For 21 crystals of space group Cm that contain oxygen, we collect here the minimum direct gaps as obtained from HSE06@PBE calculations carried out in GPAW 26.7.0. All calculations start from crystal structures that were first relaxed with PBE. The column for mean atomic mass is derived from the chemical formula rather than from the calculations.

| crystal | mean atomic mass (u) | minimum direct gap (eV) |
|---|---|---|
| MgZn4CdO6 | 41.2 | 2.3 |
| ZnBe5O6 | 17.2 | 6.0 |
| MgZrO3 | 32.7 | 5.0 |
| HfNb2GeO8 | 47.1 | 3.1 |
| GaInO3 | 46.5 | 2.6 |
| MgZn2CdO4 | 41.4 | 2.3 |
| Y2GeSnO7 | 43.7 | 5.1 |
| La2LuYO6 | 63.8 | 6.0 |
| Al2SiGeO7 | 24.2 | 5.3 |
| Ga2SiGeO7 | 32.0 | 4.2 |
| Mg3Zn5O8 | 33.0 | 3.4 |
| MgZnCdO3 | 41.7 | 2.2 |
| Ba3SrI4O2 | 103.9 | 4.5 |
| HfSi2GeO8 | 36.3 | 5.5 |
| SrZrO3 | 45.4 | 5.4 |
| Na2TaNbO6 | 41.6 | 4.3 |
| Mg2SiGeO6 | 24.5 | 5.0 |
| Hg4B3SbO10 | 62.0 | 3.0 |
| TaNbAg2O6 | 58.6 | 3.7 |
| La2LuAlO6 | 57.6 | 5.0 |
| Zn2Al3InO8 | 32.5 | 3.9 |

Knowing the mean atomic mass of a crystal in this set says little about its minimum direct gap. It should be kept in mind that such calculations say nothing about whether every one of these crystals can be synthesised. Some are known only on paper.